Using VASP at the r2SCAN+rVV10 level, we computed the densities of 17 crystals of two elements. The table collects these results. No calculation is behind the mean atomic mass. The formula of each crystal determines it.

<table>
<tr><th>crystal</th><th>structure</th><th>mean atomic mass (u)</th><th>density (g/cm³)</th></tr>
<tr><td>PtTe2</td><td>CdI2 type</td><td>150</td><td>9.9</td></tr>
<tr><td>Ta2H</td><td>C222</td><td>121</td><td>15.6</td></tr>
<tr><td>SnSe</td><td>Pnma</td><td>99</td><td>6.0</td></tr>
<tr><td>GaSb</td><td>zinc blende</td><td>96</td><td>5.6</td></tr>
<tr><td>HfS2</td><td>CdI2 type</td><td>81</td><td>6.0</td></tr>
<tr><td>CdS</td><td>rock salt</td><td>72</td><td>6.0</td></tr>
<tr><td>HfO2</td><td>fluorite</td><td>70</td><td>11.0</td></tr>
<tr><td>EuO2</td><td>fluorite</td><td>61</td><td>7.7</td></tr>
<tr><td>MoS2</td><td>fluorite</td><td>53</td><td>5.3</td></tr>
<tr><td>Al2Ru</td><td>Pn-3m</td><td>52</td><td>3.4</td></tr>
<tr><td>YbH3</td><td>Fm-3m</td><td>44</td><td>9.2</td></tr>
<tr><td>CuO</td><td>WC type</td><td>40</td><td>7.2</td></tr>
<tr><td>Al2Cu</td><td>P4/mmm</td><td>39</td><td>4.1</td></tr>
<tr><td>K2S</td><td>antifluorite</td><td>37</td><td>1.8</td></tr>
<tr><td>TiO2</td><td>I4_1/amd</td><td>27</td><td>3.9</td></tr>
<tr><td>Be2Si</td><td>antifluorite</td><td>15</td><td>2.1</td></tr>
<tr><td>BeH2</td><td>fluorite</td><td>4</td><td>1.2</td></tr>
</table>

The density is highest for Ta2H, at 15.6 g/cm³, and lowest for BeH2, at 1.2 g/cm³. In most cases, the crystal with the higher density also has the higher mean atomic mass. A counterexample is found in YbH3 and GaSb: 9.2 g/cm³ against 5.6 g/cm³ in density, so YbH3 has the higher density, but 44 u against 96 u in mean atomic mass, so its mean atomic mass is lower. Although GaSb has the heavier atoms, it is less dense than YbH3. This is entirely due to the volume per atom, which is 28.5 Å³ for GaSb and 8.0 Å³ for YbH3. Density is mean atomic mass over volume per atom, so the extra room more than offsets the extra mass.